The mean nearest-neighbour distance and electron affinity given here for 6 sheets that contain gallium came from PW91 calculations run in GPAW 26.7.0.

| crystal | mean nearest-neighbour distance (Å) | electron affinity (eV) |
|---|---|---|
| GaTe | 2.5845 | 3.9 |
| GaSe | 2.4847 | 4.1 |
| GaSBr | 2.4770 | 5.0 |
| Ga2TeS | 2.4581 | 4.2 |
| GaP | 2.2815 | 4.4 |
| GaN | 1.8852 | 3.5 |

The largest electron affinity in the table belonged to GaSBr (5.0 eV), the smallest to GaN (3.5 eV). The table showed no evident trend linking the mean nearest-neighbour distance to the electron affinity. Although GaSe and GaSBr were close in mean nearest-neighbour distance, at 2.4847 Å and 2.4770 Å, their electron affinities of 4.1 eV and 5.0 eV were clearly apart.